For 13 crystals that contain platinum, the densities of states near the Fermi level were calculated with PBE, using SIESTA, and the results are collected in the following table. The crystal structures had been relaxed with PBEsol before these calculations were made. The mean atomic mass is included for reference. It is fixed by the formula and does not come from the calculations.

| crystal | structure | DOS within 0.2 eV of the Fermi level (states/eV per atom) | mean atomic mass (u) |
|---|---|---|---|
| LaPt2Si | R-3m | 0.436 | 139.3 |
| PtRu3 | Imm2 | 1.075 | 124.6 |
| PdPt3SiGe3 | Pm | 0.254 | 117.2 |
| PdPtGe2 | Pmn2_1 | 0.253 | 111.7 |
| GaCuPt | half-Heusler | 0.410 | 109.4 |
| FeNiPdPt | Pmmm | 0.782 | 104.0 |
| Cu4Pt | Immm | 0.350 | 89.9 |
| Al3CuPtIr | P4mm | 0.314 | 88.6 |
| Al6Pt3Rh | P3m1 | 0.261 | 85.0 |
| Al5NiCuPt2 | P3m1 | 0.500 | 71.9 |
| Al3CuPt | P3m1 | 0.197 | 67.9 |
| TiAl3NiPt | Amm2 | 0.511 | 63.8 |
| Al4CuPt | R-3m | 0.343 | 61.1 |

When the density of states near the Fermi level is compared with the mean atomic mass, no consistent pattern is found for these crystals. At one end of the range lies PtRu3, whose density of states near the Fermi level of 1.075 states/eV per atom is the highest in the table. At the other end lies Al3CuPt, with 0.197 states/eV per atom.